## Crystals of space group P-3m1: effective hole mass, volume per atom and minimum direct gap

The table below has 10 crystals of space group P-3m1 in it. The columns are effective hole mass, volume per atom and minimum direct gap. None of it is measured. It all comes from r2SCAN runs in VASP 6.6.1.

| crystal | hole mass (mₑ) | volume per atom (Å³) | minimum direct gap (eV) |
|---|---|---|---|
| La2ScAl3O9 | 0.804 | 10.38 | 2.6 |
| LaScAl2O6 | 1.718 | 11.84 | 4.3 |
| YAl2BiO6 | 1.519 | 12.27 | 2.9 |
| Mg2CdN2 | 1.307 | 12.63 | 1.3 |
| Hf3SnPb2O9 | 0.501 | 13.94 | 2.6 |
| Zn2PbS3 | 0.410 | 19.26 | 1.4 |
| Mg3Se2S | 0.456 | 19.41 | 3.5 |
| La2SeO2 | 1.002 | 20.75 | 2.9 |
| Cd2PbS3 | 0.546 | 22.27 | 1.7 |
| RbAgCl2 | 1.659 | 27.38 | 3.1 |

Compare the effective hole mass with the volume per atom. There's no clear pattern in this table. Now group them. Crystals that contain aluminium: 3 of them, mean volume per atom 11.50 Å³. All the others: mean volume per atom 19.38 Å³. The volume per atom runs from 10.38 Å³ for La2ScAl3O9 up to 27.38 Å³ for RbAgCl2.